Calculated bulk modulus, shear modulus, formation energy and maximum zone-centre phonon frequency without LO shift of crystals of space group P-6m2

For 12 crystals of space group P-6m2, the table gives the bulk modulus, shear modulus, formation energy and maximum zone-centre phonon frequency without LO shift as calculated with MACE-MPA-0. The calculations were run in MACE.

| crystal | bulk modulus (GPa) | shear modulus (GPa) | formation energy (eV/atom) | max. phonon at Γ, no LO shift (cm⁻¹) |
|---|---|---|---|---|
| Y2Te2O | 50.1 | 6.2 | −1.900 | 277.9 |
| TlAgTe | 28.4 | 8.8 | −0.226 | 137.6 |
| LiAl7 | 66.6 | 16.4 | −0.006 | 337.1 |
| Mg3ZnSe4 | 48.0 | 18.9 | −1.036 | 281.7 |
| Ti12TlCd2Sn | 110.0 | 24.3 | −0.060 | 191.1 |
| Cu6PtRh | 152.6 | 47.5 | −0.041 | 232.3 |
| MgGeN2 | 154.8 | 65.0 | −0.255 | 641.0 |
| TiMnFe4 | 118.5 | 81.3 | −0.113 | 281.2 |
| Ti4AlInC2 | 140.0 | 82.8 | −0.726 | 545.6 |
| ScCo6AsP3 | 197.1 | 92.9 | −0.685 | 394.3 |
| HfW4C5 | 405.6 | 190.8 | −0.131 | 666.1 |
| W4MoN5 | 476.1 | 211.1 | −0.294 | 581.6 |

The shear modulus ranges from 6.2 GPa for Y2Te2O to 211.1 GPa for W4MoN5. Across most of the table, the crystals with a higher shear modulus are also the ones with a higher bulk modulus. This does not hold for TiMnFe4 and Cu6PtRh. Although TiMnFe4 has the higher shear modulus of the two (81.3 GPa against 47.5 GPa), its bulk modulus is lower, at 118.5 GPa against 152.6 GPa.